The table below lists the mean nearest-neighbour distance, elastic constant C44 and elastic constant C12 of 7 crystals of space group P3m1, calculated with SevenNet-0 in SevenNet.

<table>
<tr><th>crystal</th><th>mean nearest-neighbour distance (Å)</th><th>C44 (GPa)</th><th>C12 (GPa)</th></tr>
<tr><td>TaNb2Co8Mo</td><td>2.49</td><td>38</td><td>186</td></tr>
<tr><td>AlInCo2Cu2</td><td>2.55</td><td>46</td><td>135</td></tr>
<tr><td>ZrSi3C4</td><td>1.92</td><td>31</td><td>130</td></tr>
<tr><td>Si5SnC6</td><td>1.92</td><td>94</td><td>117</td></tr>
<tr><td>Al2GaNi2</td><td>2.43</td><td>34</td><td>106</td></tr>
<tr><td>Zn3Te2Se</td><td>2.59</td><td>15</td><td>37</td></tr>
<tr><td>Ga3SbAs2</td><td>2.51</td><td>15</td><td>34</td></tr>
</table>

The elastic constant C12 and the elastic constant C44 tend to rise together: where the elastic constant C12 is higher, the elastic constant C44 is usually higher too. The trend does not hold for every pair. TaNb2Co8Mo has the higher elastic constant C12 (186 GPa against 117 GPa), yet its elastic constant C44 is lower than that of Si5SnC6 (38 GPa against 94 GPa). At one end of the elastic constant C12 range stands TaNb2Co8Mo with 186 GPa. At the other end stands Ga3SbAs2 with 34 GPa.